**Change in volume per atom and distance to the site's neighbours across point defects in crystals that contain antimony**

The table lists change in volume per atom and distance to the site's neighbours for 8 point defects in crystals that contain antimony, all computed with SevenNet-0 in SevenNet 0.13.0.

<table>
<tr><th>crystal</th><th>crystal structure</th><th>defect</th><th>change in volume (%)</th><th>mean distance to neighbours (Å)</th></tr>
<tr><td>Al5GaSb2As4</td><td>Cm</td><td>Ge-doped, cell of 24 atoms</td><td>0.68</td><td>2.5661</td></tr>
<tr><td>In2SbP</td><td>P3m1</td><td>Hg-doped, cell of 36 atoms</td><td>−0.39</td><td>2.7223</td></tr>
<tr><td>GaSb</td><td>zinc blende</td><td>3.7% Ag</td><td>0.17</td><td>2.7543</td></tr>
<tr><td>AlInSbP</td><td>Pmm2</td><td>Zn-doped, cell of 32 atoms</td><td>−1.69</td><td>2.5630</td></tr>
<tr><td>Al3Sb2P</td><td>Imm2</td><td>6.67% Si</td><td>−0.42</td><td>2.5110</td></tr>
<tr><td>Li3Sb</td><td>P6_3/mmc</td><td>16.7% Hg</td><td>3.81</td><td>2.9556</td></tr>
<tr><td>NiSb3</td><td>Im-3</td><td>25% Fe</td><td>−1.02</td><td>2.5323</td></tr>
<tr><td>In5SbAs4</td><td>R3m</td><td>6.67% Fe</td><td>−3.12</td><td>2.3284</td></tr>
</table>

A larger distance to the site's neighbours usually goes with a larger change in volume per atom. An exception: Zn-doped AlInSbP has a larger distance to the site's neighbours than Al3Sb2P with 6.67% Si (2.5630 Å, 2.5110 Å), and still its change in volume per atom is smaller (−1.69 %, −0.42 %). Li3Sb with 16.7% Hg tops the table in distance to the site's neighbours with 2.9556 Å, while In5SbAs4 with 6.67% Fe sits at the bottom with 2.3284 Å.